## Films that contain yttrium: surface energy, minimum direct gap and ionisation energy

Calculations with PBEsol in VASP supply the surface energy, minimum direct gap and ionisation energy of the 10 films that contain yttrium shown below.

```
crystal        crystal structure    film  surface energy (J/m²)  minimum direct gap (eV)  ionisation energy (eV)
LuYO3(11-20)                P3m1   5.4 Å                  1.671                    2.462                    3.94
YWN3(001)                   C2/c  11.6 Å                  1.614                    1.652                    5.66
Y2Hf2O7(010)                C2/m  14.1 Å                  1.310                    3.727                    5.67
YPtSb(110)          half-Heusler   4.6 Å                  1.243                    0.175                    3.51
LaYSc2O6(010)                 Cm   6.9 Å                  1.204                    2.820                    4.50
Y2Si2O7(110)                C2/m   5.4 Å                  1.144                    3.763                    6.16
YScInN3(110)                I4mm   4.7 Å                  0.986                    0.595                    3.62
YVO4(110)               I4_1/amd  10.1 Å                  0.804                    2.750                    7.57
YTaO4(010)                  P2/c  10.8 Å                  0.738                    4.190                    7.63
NaYS2(11-20)                R-3m   3.9 Å                  0.732                    3.096                    5.61
```

In general, a higher ionisation energy is accompanied by a larger minimum direct gap, though the relation is not strict. An exception is found in YWN3(001) and LaYSc2O6(010). The ionisation energy of YWN3(001) is higher (5.66 eV against 4.50 eV), but its minimum direct gap, at 1.652 eV, is smaller than that of LaYSc2O6(010), at 2.820 eV. A further exception is found in YVO4(110) and Y2Hf2O7(010): YVO4(110) has the higher ionisation energy (7.57 eV against 5.67 eV), yet its minimum direct gap (2.750 eV) is smaller than that of Y2Hf2O7(010) (3.727 eV). Of the crystals listed, 6 contain oxygen. Their mean ionisation energy is 5.91 eV, compared with 4.60 eV for the others.